Table: maximum atomic spin moment, change in volume per atom and distance to the site's neighbours of point defects in crystals that contain silicon

Calculations with r2SCAN in VASP 6.6.1 gave the maximum atomic spin moment, change in volume per atom and distance to the site's neighbours listed here. The table holds 16 point defects in crystals that contain silicon.

```
crystal     crystal structure                                            defect  max. spin moment of an atom (μB)  change in volume (%)  mean distance to neighbours (Å)
BaSi2                    Pnma                        Ag-doped, cell of 24 atoms                              0.08                  -0.3                           2.6664
NaSi2N3                Cmc2_1                                          16.7% Cd                              0.32                   1.3                           2.5971
MoSi2                  P6_222                        Mn-doped, cell of 27 atoms                              1.69                  -1.1                           2.5689
SiGe                      R3m  25% Mn, +2.4% biaxial strain in the (0001) plane                              3.56                  -0.2                           2.4467
HfSiO4               I4_1/amd                                          16.7% Na                              0.43                   2.3                           2.3498
Si6GeC5                  P31m                                          5.56% Bi                              0.15                   4.1                           2.3125
HfSiC2                  P-4m2                         B-doped, cell of 32 atoms                              0.31                   0.9                           2.1532
Si5GeN8                   I-4                                            10% In                              0.09                   4.6                           2.0909
SiGe5N8                    Pm                                            20% Sb                              0.33                   3.5                           2.0682
SiO2                       P1                         F-doped, cell of 24 atoms                              0.30                  -0.2                           2.0661
Si3Ge3N8                   Pm                        Sb-doped, cell of 28 atoms                              0.21                   2.1                           2.0275
SiC               zinc blende                                           12.5% V                              0.98                   2.3                           1.9548
Sr2SiCN4                 C2/m                        Sb-doped, cell of 32 atoms                              0.22                   0.8                           1.8992
Zn4Si3GeN8                 P1                         C-doped, cell of 32 atoms                              0.32                   0.9                           1.8269
BaSi6N8                  Imm2                                           6.25% C                              0.33                   1.2                           1.8165
Mg3ZnSi4N8                 P1                                           6.25% O                              0.23                   1.3                           1.7270
```

Is maximum atomic spin moment related to change in volume per atom in this table? Not in any clear way. The maximum atomic spin moment ranges from 0.08 μB for Ag-doped BaSi2 to 3.56 μB for SiGe with 25% Mn.